# Band gap and mean nearest-neighbour distance of crystals that contain fluorine

The values in this table are calculated band gap and mean nearest-neighbour distance for 13 crystals that contain fluorine, obtained with PBEsol as implemented in VASP 6.6.1.

| crystal | band gap (eV) | mean nearest-neighbour distance (Å) |
|---|---|---|
| SrLiAlF6 (P312) | 7.4 | 1.9075 |
| Ni2PF (P3m1) | 0.0 | 1.9806 |
| MnPdF4 (Cmmm) | 0.0 | 2.0363 |
| NaZnF3 (Pnma) | 3.7 | 2.0830 |
| MgCuF3 (cubic perovskite) | 0.0 | 2.0846 |
| Rb2LiMnF6 (Fm-3m) | 0.0 | 2.1538 |
| ScAgF4 (P4/mmm) | 2.3 | 2.1612 |
| ZrGaP2F (P-6m2) | 0.0 | 2.3345 |
| Li3AgF4 (Im-3m) | 1.7 | 2.3699 |
| BaPbF4 (P4/mmm) | 3.9 | 2.5828 |
| Cs2Pb2Br3F3 (Pmm2) | 2.8 | 2.6993 |
| SnBiF (P-6m2) | 0.0 | 2.8479 |
| Ba2IBrF2 (P2_1/m) | 4.0 | 2.9075 |

No clear connection between the mean nearest-neighbour distance and the band gap appears in these data. Although their mean nearest-neighbour distances are close (2.0830 Å for NaZnF3, 2.0846 Å for MgCuF3), the band gap of NaZnF3 is 3.7 eV and that of MgCuF3 is 0.0 eV.